## Computed values of formation energy, effective hole mass, effective electron mass and volume per atom for crystals of space group Pmm2

For this report, the formation energy, effective hole mass, effective electron mass and volume per atom of 9 crystals of space group Pmm2 were calculated with PBEsol using the unnamed code, and the results are collected in the following table.

```
crystal	formation energy (eV/atom)	hole mass (mₑ)	electron mass (mₑ)	volume per atom (Å³)
Al3In3Sb5As	-0.11	0.076	0.037	30.591
GaInAsP	-0.26	0.078	0.032	23.951
MnCd3Te4	-0.27	0.239	0.135	32.852
Zn6Te2SeS3	-0.61	0.250	0.118	22.437
BeCdSeS	-0.70	0.340	0.183	20.361
HfSnPb2O6	-2.01	0.641	0.336	13.925
YAlAsP	-0.62	0.776	0.423	26.271
Sr3ZrSn2O9	-2.63	1.681	0.277	13.622
Hf3SiGe2Sn2O16	-2.43	1.917	0.319	11.097
```

The two ends of the range of volume per atom are MnCd3Te4, with the largest volume per atom of 32.852 Å³, and Hf3SiGe2Sn2O16, with the smallest volume per atom of 11.097 Å³. The volume per atom and the formation energy appear to be linked, since a larger volume per atom generally comes with a higher formation energy in this set. MnCd3Te4 does not follow this trend, however: its volume per atom is larger than that of Al3In3Sb5As (32.852 Å³ against 30.591 Å³), yet its formation energy, -0.27 eV/atom, is lower than the -0.11 eV/atom of Al3In3Sb5As. A mean volume per atom of 12.881 Å³ is found for the 3 crystals that contain tin, against 26.077 Å³ for all the others.